The table gives calculated values for 18 crystals that contain boron. It shows the Young's modulus and density. We used MACE-MPA-0 in MACE for all of them.

```
crystal,structure,Young's modulus (GPa),density (g/cm³)
In4B2Sb3As3,C2,50.8,5.70
AlAg2BS4,I-4,61.4,4.16
InB3Sb2P2,Pm,65.8,5.11
AlBSbAs,Pm,76.2,4.65
B2AsPO8,I-4,107.5,3.02
SnPbB2O6,R-3,122.0,5.87
B5Sb2AsP2,R3m,153.2,4.87
LaB5P,P4mm,181.3,4.47
ScInB2O6,R-3,186.0,4.34
ErCoAuB2,I-4m2,200.4,11.76
Co10B4TeC,I422,212.8,8.62
Mo3B,Cmcm,247.7,9.45
MnCoNi2B2,Fmm2,270.6,7.93
Fe2CoNiB2,Fmm2,308.4,7.80
ZrTaB2,P4/mmm,328.1,9.10
NbVBC,R3m,418.4,6.52
WMoB4,P-3m1,479.3,9.61
LuTiB4,Immm,522.1,7.45
```

In most cases, a higher density goes with a higher Young's modulus. There may be exceptions. ErCoAuB2 and LuTiB4 go against this trend. The density of ErCoAuB2 is higher (11.76 g/cm³ against 7.45 g/cm³). But its Young's modulus is lower (200.4 GPa against 522.1 GPa). In4B2Sb3As3 and ScInB2O6 are also an exception. In4B2Sb3As3 has the higher density (5.70 g/cm³ against 4.34 g/cm³), but its Young's modulus is lower (50.8 GPa against 186.0 GPa). Of all the crystals, ErCoAuB2 has the highest density (11.76 g/cm³). B2AsPO8 has the lowest density (3.02 g/cm³). We split the table into two groups. The 4 crystals that contain cobalt have a mean density of 9.03 g/cm³. The others average 6.02 g/cm³.